Table of band gap, effective electron mass and effective hole mass for crystals that contain mercury

For 10 crystals that contain mercury, the band gap, effective electron mass and effective hole mass were calculated with PBE, using SIESTA. The table collects the results. The structures used here come from an earlier relaxation with PBEsol. Unlike the other columns, the mean atomic mass comes from the chemical formula, not from the calculations.

| crystal | structure | mean atomic mass (u) | band gap (eV) | electron mass (mₑ) | hole mass (mₑ) |
|---|---|---|---|---|---|
| Mg2Hg2TeSe3 | Pm | 101.79 | 0.420 | 0.07 | 0.16 |
| Cd4HgTe5 | P3m1 | 128.82 | 0.436 | 0.05 | 0.16 |
| Hg3PbS4 | R3m | 117.15 | 0.514 | 0.13 | 0.35 |
| Be3HgSe2S2 | R3m | 56.21 | 0.563 | 0.22 | 0.39 |
| ZnHgS2 | P2 | 82.52 | 0.570 | 0.13 | 0.73 |
| MgZnHgTe3 | P3m1 | 112.18 | 0.718 | 0.07 | 0.16 |
| Zn3Hg2SeS4 | R3m | 80.45 | 0.762 | 0.10 | 0.28 |
| Zn2CdHgS4 | Cm | 71.50 | 1.136 | 0.13 | 0.36 |
| Hg6Si2O7 | C2/m | 91.45 | 1.497 | 0.47 | 0.67 |
| LiHgPO4 | Pnma | 43.21 | 1.894 | 0.42 | 1.81 |

The band gap ranges from 0.420 eV for Mg2Hg2TeSe3 to 1.894 eV for LiHgPO4. Crystals with a larger effective electron mass mostly have a larger band gap as well. Hg3PbS4 and MgZnHgTe3 go against the tendency. With 0.13 mₑ against 0.07 mₑ, the effective electron mass of Hg3PbS4 is larger, while its band gap, 0.514 eV, is smaller than that of MgZnHgTe3, 0.718 eV. The trend also fails for Be3HgSe2S2 relative to Zn3Hg2SeS4. Although its effective electron mass is larger (0.22 mₑ versus 0.10 mₑ), Be3HgSe2S2 has a band gap of 0.563 eV, which is smaller than the 0.762 eV of Zn3Hg2SeS4. The 3 crystals that contain tellurium have a mean band gap of 0.525 eV, the others one of 0.991 eV.